Crystals that contain gallium: calculated effective hole mass, volume per atom and density

Listed below are the effective hole mass, volume per atom and density of 10 crystals that contain gallium. All values were calculated at the WC level, with GPAW used throughout.

```
crystal              hole mass (mₑ)  volume per atom (Å³)  density (g/cm³)
ScGaIn2O6 (R3)                 1.58                  11.7              6.2
AlGa3AsP3 (Cm)                 0.19                  21.1              4.0
ScGa2InO6 (P-3m1)              2.18                  11.5              5.7
Al2Ga2SbAs2P (Aem2)            0.16                  23.7              4.4
ScGa2InO6 (P-6m2)              2.62                  11.5              5.7
AlGa4As5 (I-4)                 0.10                  23.0              4.9
AlGaIn2AsP3 (Amm2)             0.16                  23.4              4.4
Al3GaAs3P (Cm)                 0.22                  22.3              3.8
Ga2O3 (R-3c)                   1.36                  10.0              6.2
GaAlSb2 (R3m)                  0.08                  28.8              4.9
```

The extremes of the volume per atom are given by GaAlSb2 with 28.8 Å³ at the upper end and by Ga2O3 with 10.0 Å³ at the lower end. Crystals with a larger volume per atom tend to have a smaller effective hole mass. Not every pair fits. For ScGa2InO6 (P-3m1) the volume per atom is 11.5 Å³ and the effective hole mass is 2.18 mₑ. For Ga2O3 they are 10.0 Å³ and 1.36 mₑ. The effective hole mass of ScGa2InO6 (P-3m1) is larger, although its volume per atom is larger. A mean volume per atom of 11.2 Å³ is obtained for the 4 crystals that contain oxygen, compared with 23.7 Å³ for the rest. The volume per atom of ScGaIn2O6, 11.7 Å³, is close to that of ScGa2InO6 (P-6m2), 11.5 Å³. The effective hole mass, however, is 1.58 mₑ for ScGaIn2O6 and 2.62 mₑ for ScGa2InO6 (P-6m2).